Collected here are the electron–phonon coupling constant and c-axis Drude plasma energy of 13 crystals of space group I4/mmm that contain germanium, as obtained from PBEsol calculations in the unnamed code.

```
crystal   electron–phonon coupling λ  c-axis Drude plasma energy (eV)
SrPd2Ge2                        0.73                            5.596
SrNi2Ge2                        0.62                            4.826
LaRh2Ge2                        0.38                            5.226
Pt2Ge                           0.28                            8.936
LaAu2Ge2                        0.53                            5.285
CaNi2Ge2                        0.41                            5.310
WGe2                            0.44                            4.161
SrCu2Ge2                        0.32                            6.850
LaCo2Ge2                        0.24                            5.102
CaCu2Ge2                        0.31                            7.073
LaRu2Ge2                        0.25                            5.497
MoGe2                           0.19                            3.079
SrAg2Ge2                        0.32                            6.475
```

Within this set, the electron–phonon coupling constant and the c-axis Drude plasma energy do not follow each other in any clear way. SrPd2Ge2 has the largest electron–phonon coupling constant in the table, 0.73, and MoGe2 the smallest electron–phonon coupling constant, 0.19. Averaged over the 4 crystals that contain strontium, the electron–phonon coupling constant is 0.50. For the remaining crystals the mean is 0.34.